This table lists the ionisation energy, band gap and electron affinity of 9 films that contain fluorine. All values were calculated with PBEsol in Quantum ESPRESSO 7.5.

| crystal | crystal structure | film | ionisation energy (eV) | band gap (eV) | electron affinity (eV) |
|---|---|---|---|---|---|
| NaAsF6(001) | – | 8 Å, F at the surface | 9.9 | 5.24 | 4.6 |
| LiInF4(010) | Pbcn | 11.7 Å | 9.3 | 3.21 | 6.1 |
| SrGeF6(110) | Fm-3m | 11.9 Å | 8.2 | 4.83 | 3.4 |
| CaZnF4(010) | Cmmm | 14.1 Å | 7.9 | 4.33 | 3.5 |
| LiF(110) | rock salt | 9.9 Å | 7.2 | 6.17 | 1.0 |
| AgHF2(11-20) | R-3m | 3.7 Å | 6.5 | 2.51 | 3.9 |
| MnF2(001) | rutile | 6.6 Å | 4.6 | 1.66 | 3.0 |
| Cs2IF(100) | P4/mbm | 17.4 Å | 3.3 | 2.57 | 0.7 |
| Sc3C2F(11-20) | P-3m1 | 6.6 Å | 3.3 | 0.73 | 2.5 |

There is a trend here. As the ionisation energy goes up, the electron affinity tends to go up too. Expect some exceptions. The trend does not hold for every pair. Compare SrGeF6(110) with AgHF2(11-20). The ionisation energy of SrGeF6(110) is 8.2 eV, that of AgHF2(11-20) is 6.5 eV. But the electron affinity of SrGeF6(110) is smaller, at 3.4 eV against 3.9 eV. Look also at LiF(110) and MnF2(001). Here LiF(110) has the higher ionisation energy of the two, with 7.2 eV against 4.6 eV. Still, its electron affinity of 1.0 eV is smaller than the 3.0 eV found for MnF2(001). In this set, LiInF4(010) has the largest electron affinity: 6.1 eV. Cs2IF(100) lies at the other end, with 0.7 eV.